### Elastic constant C33, formation energy and elastic constant C12 computed for crystals of space group I4/mmm

The table listed the elastic constant C33, formation energy and elastic constant C12 of 11 crystals of space group I4/mmm, calculated with MACE-MPA-0 in MACE.

```
crystal     C33 (GPa)  formation energy (eV/atom)  C12 (GPa)
Co4Ir             300                        0.06         96
Ni2PtSi6          206                       −0.35        118
HfCo2Pt2          266                       −0.40        214
ZnPb2Se3           23                       −0.46         24
NbAl5Pt2          256                       −0.68         96
Sc3In2N5          262                       −1.03         66
Sr3Ga2Se6          84                       −1.26         48
Zr2CrN3           405                       −1.27        169
Sc3Al2N5          403                       −1.58         51
Hf2Ti2VN5         384                       −1.64        193
Li2PbSb2O7        117                       −1.66         82
```

The highest formation energy was calculated for Co4Ir, at 0.06 eV/atom, and the lowest formation energy for Li2PbSb2O7, at −1.66 eV/atom. Between the elastic constant C33 and the formation energy, the table revealed no consistent tendency. Averaged over the 4 crystals that contain nitrogen, the formation energy was −1.38 eV/atom, and over the rest −0.68 eV/atom.